### Surface energy, ionisation energy and band gap in films that contain rubidium

With PBEsol in Quantum ESPRESSO, we calculate the surface energy, ionisation energy and band gap of 10 films that contain rubidium and list them below.

```
crystal         crystal structure    film  surface energy (J/m²)  ionisation energy (eV)  band gap (eV)
Rb2S3(100)                 Cmc2_1  11.0 Å                  0.237                    4.52           1.38
Rb3I2Br(110)               P4/mmm   9.1 Å                  0.142                    5.05           3.28
RbCl(001)               rock salt   9.8 Å                  0.116                    6.05           4.80
RbTcO4(001)                I4_1/a   9.8 Å                  0.132                    7.54           3.61
RbSn3(0001)              P6_3/mmc  10.7 Å                  0.277                    3.60           0.26
CsRbCl2(10-10)              P-3m1   8.0 Å                  0.161                    6.27           4.57
Rb2Se(111)           antifluorite   4.6 Å                  0.154                    3.05           1.73
CsRbPt3S4(110)               Fmm2   5.5 Å                  0.803                    3.48           0.31
Rb2PdC2(11-20)              P-3m1   8.0 Å                  0.354                    2.78           0.96
RbH(001)                rock salt  11.9 Å                  0.128                    3.46           2.78
```

The surface energy and the band gap mostly move in opposite directions in this table. Compare CsRbCl2(10-10) and RbH(001). The surface energy of CsRbCl2(10-10) is higher, 0.161 J/m² against 0.128 J/m², but its band gap is larger: 4.57 eV against 2.78 eV. RbCl(001) has the largest band gap in the table, 4.80 eV, and RbSn3(0001) has the smallest band gap, 0.26 eV.